The table lists volume per atom and Fermi velocity for 11 crystals of space group I4_1/amd, calculated with PBEsol in GPAW. The mean atomic mass column comes from the formula alone.

| crystal | volume per atom (Å³) | mean atomic mass (u) | mean Fermi velocity (×10⁵ m/s) |
|---|---|---|---|
| FeNi | 10.9 | 57.27 | 2.6 |
| LiAg | 15.7 | 57.41 | 8.9 |
| NbAl | 16.5 | 59.94 | 4.4 |
| AlAg | 16.3 | 67.43 | 10.0 |
| AlSb | 22.2 | 74.37 | 10.7 |
| Rb | 89.0 | 85.47 | 6.5 |
| LiAu | 16.0 | 101.95 | 7.9 |
| AgSn | 20.9 | 113.29 | 10.5 |
| Sn | 26.7 | 118.71 | 12.9 |
| Sb | 28.0 | 121.76 | 13.7 |
| FePt | 13.5 | 125.46 | 3.1 |

A higher Fermi velocity tends to go with a larger volume per atom, with some exceptions. AgSn is an exception: its Fermi velocity is higher than that of Rb (10.5 ×10⁵ m/s against 6.5 ×10⁵ m/s), yet its volume per atom is smaller (20.9 Å³ against 89.0 Å³).

The tendency fails for LiAg and NbAl too: although the Fermi velocity of LiAg (8.9 ×10⁵ m/s) is higher than that of NbAl (4.4 ×10⁵ m/s), its volume per atom (15.7 Å³) is smaller than that of NbAl (16.5 Å³). The volume per atom is largest for Rb (89.0 Å³) and smallest for FeNi (10.9 Å³).